### Point defects in crystals that contain bismuth: change in volume per atom, distance to the site's neighbours and maximum gap near the Fermi level

What follows are the calculated change in volume per atom, distance to the site's neighbours and maximum gap near the Fermi level of 16 point defects in crystals that contain bismuth. The method was r2SCAN+D3(BJ), and the program was the unnamed code.

| crystal | crystal structure | defect | change in volume (%) | mean distance to neighbours (Å) | max. gap near the Fermi level (eV) |
|---|---|---|---|---|---|
| AgBiP2Se6 | R-3 | As-doped, cell of 40 atoms | −0.2 | 2.27 | 1.142 |
| Bi2O3 | P31c | 12.5% Cd | −2.1 | 2.29 | 2.126 |
| TaBiO4 | P-1 | S-doped, cell of 24 atoms | 3.8 | 2.44 | 2.740 |
| Al4Bi2O9 | Pbam | Se-doped, cell of 30 atoms | 5.6 | 2.46 | 2.349 |
| SrBi2O6 | P-31m | S-doped, cell of 27 atoms | 3.2 | 2.52 | 1.112 |
| Bi2S2O | P4/nmm | 12.5% P | 0.1 | 2.57 | 0.888 |
| BiTeF | P6_3mc | As-doped, cell of 24 atoms | −4.0 | 2.81 | 0.948 |
| Bi2Te3 | R-3m | As-doped, cell of 35 atoms | −2.1 | 2.82 | 0.640 |
| Hg3Bi2S2Cl8 | C2/m | 25% Pb | −0.3 | 2.83 | 3.043 |
| BiI | C2/m | 8.33% Te | −0.7 | 2.93 | 0.714 |
| Bi2Sb4Te9 | Cm | As-doped, cell of 30 atoms | −2.1 | 3.01 | 0.423 |
| BiSbTeSe2 | R3m | P-doped, cell of 35 atoms | −1.1 | 3.02 | 0.797 |
| Bi3SbTe6 | R3m | 11.1% Sn | −0.7 | 3.09 | 0.423 |
| La3Au3Bi4 | I-43d | Cd-doped, cell of 40 atoms | 0.7 | 3.10 | 0.504 |
| Bi2Sb2Te5S | Pm | Br-doped, cell of 40 atoms | 1.0 | 3.12 | 0.623 |
| Bi2SeO2 | I4/mmm | Sb-doped, cell of 25 atoms | 2.3 | 3.57 | 0.242 |

The maximum gap near the Fermi level is largest for Hg3Bi2S2Cl8 with 25% Pb (3.043 eV) and smallest for Sb-doped Bi2SeO2 (0.242 eV). Crystals with a larger distance to the site's neighbours tend to have a smaller maximum gap near the Fermi level.

Compare Hg3Bi2S2Cl8 with 25% Pb with As-doped AgBiP2Se6. The distance to the site's neighbours is 2.83 Å for Hg3Bi2S2Cl8 with 25% Pb and 2.27 Å for As-doped AgBiP2Se6. The maximum gap near the Fermi level is 3.043 eV for Hg3Bi2S2Cl8 with 25% Pb and 1.142 eV for As-doped AgBiP2Se6. So Hg3Bi2S2Cl8 with 25% Pb has the larger distance to the site's neighbours but the larger maximum gap near the Fermi level. Crystals that contain tellurium number 6 here. They have a mean maximum gap near the Fermi level of 0.642 eV, while the others have one of 1.486 eV.